The mean nearest-neighbour distance, density and formation energy of 10 crystals that contain aluminium were computed with SevenNet-l3i5 in SevenNet. The table collects the results.

```
crystal,structure,mean nearest-neighbour distance (Å),density (g/cm³),formation energy (eV/atom)
Al5In2,I4/mmm,2.902,4.431,0.08
V12AlSn3,Fm-3,2.489,6.888,-0.09
ZrAlGa2,Heusler,2.863,5.918,-0.20
NbAl4Mo,F222,2.688,5.198,-0.30
AlGa2N3,Cm,1.928,5.079,-0.82
Al2Pt,antifluorite,2.575,7.870,-0.92
AlGaIn2O6,Cm,1.888,5.596,-1.99
NaAl2CuO4,P-6m2,1.928,3.927,-2.17
AlGaO3,R3,1.893,4.860,-2.35
BaZrAl2O6,I-42m,2.037,5.693,-2.86
```

Of all entries, Al5In2 has the highest formation energy (0.08 eV/atom). BaZrAl2O6 has the lowest (−2.86 eV/atom). Crystals with a larger mean nearest-neighbour distance mostly have a higher formation energy as well. An exception is BaZrAl2O6. Its mean nearest-neighbour distance is larger than that of AlGaIn2O6 (2.037 Å against 1.888 Å), but its formation energy is lower: −2.86 eV/atom against −1.99 eV/atom. Crystals that contain oxygen (4 of them) have a mean formation energy of −2.34 eV/atom, compared with −0.38 eV/atom for the others. Although AlGa2N3 and AlGaO3 have similar mean nearest-neighbour distances, 1.928 Å and 1.893 Å, their formation energies of −0.82 eV/atom and −2.35 eV/atom are clearly different.